# Calculated net spin moment per atom, formation energy and band gap on the k-point mesh of crystals of space group R-3m

For this exercise we took 16 crystals of space group R-3m and calculated their net spin moment per atom, formation energy and band gap on the k-point mesh with PBE+U, using VASP. The results are in the table. Zero stands for any gap under 0.1 eV.

| crystal | net moment per atom (μB) | formation energy (eV/atom) | gap on the k-point mesh (eV) |
|---|---|---|---|
| Ni2Sn2PbO8 | 0.00 | -1.21 | 0.00 |
| Y3Mn2Sb3O14 | 0.00 | -2.73 | 1.18 |
| Cs4MnNi3F12 | 0.05 | -2.73 | 4.68 |
| Eu2Ga2Co9Ru6 | 0.14 | 0.11 | 0.00 |
| Cs4BaFe3F12 | 0.20 | -3.00 | 3.22 |
| Rb2Fe3SnF12 | 0.22 | -2.79 | 1.88 |
| Cs4Mn3HgF12 | 0.25 | -2.82 | 1.61 |
| Li3VNi3O8 | 0.27 | -1.73 | 0.00 |
| Cs4CdNi3F12 | 0.30 | -2.66 | 4.44 |
| Li4Al3FeO8 | 0.31 | -2.79 | 2.63 |
| Mg3MnCo3O8 | 0.40 | -2.14 | 1.77 |
| Cs2CrNi3F12 | 0.44 | -2.64 | 0.00 |
| Li3Cr3NiO8 | 0.60 | -2.10 | 0.43 |
| Eu2Fe12Co5 | 1.27 | 0.11 | 0.00 |
| Eu5Mn2Si6 | 2.84 | -0.08 | 0.00 |
| Gd6Ti2B5 | 3.58 | 0.14 | 0.00 |

The formation energy and the band gap on the k-point mesh tended to move in opposite directions. Crystals whose formation energy was higher mostly had a band gap on the k-point mesh that was smaller. The trend breaks for Cs4CdNi3F12 and Cs4Mn3HgF12. Although the formation energy of Cs4CdNi3F12 is higher (-2.66 eV/atom, compared with -2.82 eV/atom for Cs4Mn3HgF12), the band gap on the k-point mesh of Cs4CdNi3F12 is larger (4.44 eV, compared with 1.61 eV). Two crystals with nearly equal formation energy were Cs4CdNi3F12 and Cs2CrNi3F12 (-2.66 eV/atom and -2.64 eV/atom). Even so, the band gap on the k-point mesh of Cs4CdNi3F12 was 4.44 eV and that of Cs2CrNi3F12 was 0.00 eV. The mean formation energy was 0.05 eV/atom for the 3 crystals that contain europium and -2.25 eV/atom for all the others. Of all the crystals, Gd6Ti2B5 had the highest formation energy (0.14 eV/atom), while Cs4BaFe3F12 had the lowest (-3.00 eV/atom).